Calculated elastic constant C33, longitudinal speed of sound and density are given for 8 crystals that contain palladium, using PET-MAD-S 1.6 as implemented in UPET.

```
crystal     structure  C33 (GPa)  longitudinal speed of sound (km/s)  density (g/cm³)
Mg3Pd2          P-3m1      123.5                               4.600             5.09
CuPdSnSb         P3m1      148.1                               3.873             8.65
Al3Pd4Sn           R3      212.3                               5.016             8.43
ZrTiPd2Sn2      P-4m2      180.3                               4.916             7.94
LuPdGe         P6_3mc      112.4                               3.963            10.55
CuAuPdSn2        P3m1      173.8                               3.360            10.61
CaPdBr6           R-3       47.8                               3.116             4.52
Pd2Pb3          P-3m1       75.2                               2.699            11.54
```

We find the lowest elastic constant C33 for CaPdBr6, 47.8 GPa, and the highest for Al3Pd4Sn, 212.3 GPa. Crystals with a higher elastic constant C33 tend to have a higher longitudinal speed of sound as well. For CuAuPdSn2 and Mg3Pd2, the trend is reversed: 173.8 GPa against 123.5 GPa in elastic constant C33, but 3.360 km/s against 4.600 km/s in longitudinal speed of sound, so the longitudinal speed of sound of CuAuPdSn2 is lower.